For 14 crystals that contain niobium, the mean nearest-neighbour distance and formation energy given below were computed with VASP at the PBE level.

```
crystal         structure  mean nearest-neighbour distance (Å)  formation energy (eV/atom)
Nb2Mo3               C2/m                                 2.76                       −0.09
Ta2NbAlCo8           C2/m                                 2.48                       −0.28
Zr3NbGe2C2           Cmm2                                 2.22                       −0.09
ZrNb5N6             P-3m1                                 2.22                       −1.13
Ta2NbVC2N2           P3m1                                 2.20                       −0.68
Nb6CN2              P-31m                                 2.17                       −0.84
NbWC                 P3m1                                 2.15                       −0.34
Li2TaNbO6            C2/m                                 1.98                       −2.63
Li2NbV3O8            R-3m                                 1.97                       −2.38
NbV2CN2                Pm                                 1.97                       −0.75
LiNbZnO4           P4_322                                 1.93                       −2.22
NbNO                 C2/m                                 1.93                       −1.76
NbVAg2O6               R3                                 1.93                       −1.71
Li4TaNb3Ge4O20         Pm                                 1.81                       −2.28
```

The largest mean nearest-neighbour distance in the table, 2.76 Å, belongs to Nb2Mo3, and the smallest, 1.81 Å, to Li4TaNb3Ge4O20. A larger mean nearest-neighbour distance is, for the most part, accompanied by a higher formation energy.

This tendency is not without exceptions. Although Li2TaNbO6 has the larger mean nearest-neighbour distance (1.98 Å against 1.93 Å for NbNO), its formation energy of −2.63 eV/atom is lower than that of NbNO, −1.76 eV/atom. Although Li2TaNbO6 and NbV2CN2 have nearly the same mean nearest-neighbour distance (1.98 Å and 1.97 Å), their formation energy differs clearly, at −2.63 eV/atom and −0.75 eV/atom.